The table lists the surface energy and ionisation energy of 16 films with (110) faces, calculated with PBE in SIESTA.

```
crystal         crystal structure    film  surface energy (J/m²)  ionisation energy (eV)
Cs2PbCl6(110)               Fm-3m  15.3 Å                    0.1                    7.00
BN(110)               zinc blende  11.5 Å                    3.0                    6.75
BaWO4(110)               I4_1/amd   5.7 Å                    0.4                    6.60
Nb2O5(110)                   C2/m   3.7 Å                    0.6                    6.51
ZnBeO2(110)                 I-42d   7.6 Å                    1.4                    6.14
VCrO4(110)                 I4_1md   9.1 Å                    0.6                    6.09
CdS(110)              zinc blende  18.8 Å                    0.4                    5.90
GaCuS2(110)                 I-42d   3.8 Å                    0.4                    5.82
TiSnSe4(110)                 Imma  10.6 Å                    0.2                    5.72
NaBr(110)               rock salt  10.6 Å                    0.3                    5.59
GaP(110)              zinc blende  11.7 Å                    0.8                    5.17
GaAs(110)             zinc blende  10.2 Å                    0.6                    4.83
Al2Ga2PN3(110)               Fmm2   7.2 Å                    1.9                    4.23
Na2S(110)            antifluorite  13.9 Å                    0.4                    4.22
InBi(110)             zinc blende   9.7 Å                    0.3                    3.97
TiNiSi(110)          half-Heusler   7.9 Å                    2.5                    3.73
```

No clear trend links the surface energy to the ionisation energy here. BN(110) has the highest surface energy in the set, 3.0 J/m², while Cs2PbCl6(110) has the lowest surface energy, 0.1 J/m².